Calculated mean nearest-neighbour distance and minimum optical phonon frequency of crystals that contain oxygen

For 10 crystals that contain oxygen, we collect here the mean nearest-neighbour distance and minimum optical phonon frequency as obtained from r2SCAN+D3(BJ) calculations carried out in VASP.

```
crystal            mean nearest-neighbour distance (Å)  min. optical phonon at Γ (cm⁻¹)
SiO2 (CdI2 type)                                 1.787                            570.4
Sb2O3 (Fd-3m)                                    1.987                             62.1
HgO (Pnma)                                       2.057                             37.5
PdO2 (CdI2 type)                                 2.012                            512.8
NiO2 (CdI2 type)                                 1.861                            531.2
TaO2 (CdI2 type)                                 2.070                            316.5
HgH3CSO3 (C2/c)                                  1.385                             30.5
Al2CdSnO6 (P-3m1)                                1.905                             56.8
H4C4NO (C2/c)                                    1.119                             70.5
PtO2 (CdI2 type)                                 2.034                            520.9
```

At one end of the range stands SiO2, with a minimum optical phonon frequency of 570.4 cm⁻¹, and at the other HgH3CSO3, with 30.5 cm⁻¹. For these crystals, the minimum optical phonon frequency and the mean nearest-neighbour distance appear to vary independently of one another. Moving one element down its group does not shift the minimum optical phonon frequency in a single direction, as the series NiO2 531.2 cm⁻¹, PdO2 512.8 cm⁻¹, PtO2 520.9 cm⁻¹ shows.